# Computed transverse speed of sound, maximum zone-centre phonon frequency without LO shift and minimum optical phonon frequency of selected crystals of space group P4/mmm

The following values of the transverse speed of sound, maximum zone-centre phonon frequency without LO shift and minimum optical phonon frequency refer to 15 crystals of space group P4/mmm and were obtained from PET-OMAD-S calculations performed with UPET.

```
crystal,transverse speed of sound (km/s),"max. phonon at Γ, no LO shift (cm⁻¹)",min. optical phonon at Γ (cm⁻¹)
CsRbH2,1.582,640.88,36.6
Cd3SnTe4,1.758,127.14,18.8
ZnAgPt2,1.796,218.89,73.5
In2Pt8Sb,1.821,204.04,49.9
In2Pt8P,1.845,332.05,44.0
NaSc2AgTe4,2.066,244.15,-50.9
W2SiC,2.115,494.45,-127.6
Cu2AgPd,2.150,223.54,118.8
Ti2TaNbRu4,2.603,291.84,123.1
LiZnH2,2.636,1276.78,-35.2
Al2NiCu,2.845,349.61,150.6
Be2PtRu,2.853,498.07,110.8
Li2MgSb,2.918,314.47,125.8
TiGa,3.080,262.15,192.9
TaRh2Ir,3.199,217.75,126.3
```

Of all entries, the transverse speed of sound is highest for TaRh2Ir and lowest for CsRbH2, the values being 3.199 km/s and 1.582 km/s respectively. A tendency can be seen for the minimum optical phonon frequency to be higher in those crystals whose transverse speed of sound is higher. The tendency does not hold for LiZnH2 and ZnAgPt2. With a transverse speed of sound of 2.636 km/s, LiZnH2 exceeds ZnAgPt2 (1.796 km/s) in this respect, but its minimum optical phonon frequency of -35.2 cm⁻¹ is lower than that of ZnAgPt2, which is 73.5 cm⁻¹. Where a phonon frequency in the table is negative, it should be read as imaginary. An imaginary frequency means that the structure, as given, is not stable.